Results for films with (010) faces: band gap, electron affinity and ionisation energy

Here are the band gap, electron affinity and ionisation energy I got for 14 films with (010) faces. All values were calculated in GPAW with HSE06@PBE. The structures were not relaxed in these runs, as that had already been done with PBEsol.

| crystal | crystal structure | film | band gap (eV) | electron affinity (eV) | ionisation energy (eV) |
|---|---|---|---|---|---|
| Ge3SnTe2Se2(010) | Cm | 10.3 Å | 0.874 | 3.92 | 4.79 |
| GaIn4AsP4(010) | Cm | 4.1 Å | 2.308 | 3.46 | 5.77 |
| SrF2(010) | Pnma | 7.5 Å | 8.110 | 0.95 | 9.06 |
| SnS(010) | Pnma | 8.0 Å | 1.670 | 3.82 | 5.49 |
| NbNO(010) | P2_1/c | 5.0 Å | 2.038 | 1.91 | 3.95 |
| NaLiAl2O4(010) | C2/m | 4.3 Å | 4.056 | 2.20 | 6.26 |
| GaInN2(010) | Cm | 15.1 Å | 1.783 | 4.47 | 6.26 |
| AlGaIn2As4(010) | Cm | 4.2 Å | 2.214 | 3.39 | 5.61 |
| NaLiS2(010) | C2/m | 6.9 Å | 2.005 | 3.21 | 5.22 |
| AlBN2(010) | Pmc2_1 | 15.0 Å | 3.273 | 2.85 | 6.13 |
| AlGaIn2P4(010) | Cm | 4.0 Å | 2.702 | 3.48 | 6.19 |
| Zn2CdHgS4(010) | Cm | 3.9 Å | 3.452 | 3.45 | 6.90 |
| GeSnTe2(010) | Cm | 6.4 Å | 0.610 | 4.04 | 4.65 |
| K4C4S3N4O(010) | – | 13 Å, O at the surface | 5.324 | 1.06 | 6.39 |

In terms of ionisation energy, SrF2(010) was at the top with 9.06 eV and NbNO(010) at the bottom with 3.95 eV. There was a general tendency for a larger band gap to go with a higher ionisation energy. One exception was GaIn4AsP4(010): its band gap was larger than that of GaInN2(010) (2.308 eV against 1.783 eV), yet its ionisation energy was lower (5.77 eV against 6.26 eV). The comparison of NbNO(010) with SnS(010) was one more case that did not follow the trend. The band gap was larger for NbNO(010), at 2.038 eV compared with 1.670 eV for SnS(010), yet the ionisation energy of NbNO(010) was lower, at 3.95 eV compared with 5.49 eV.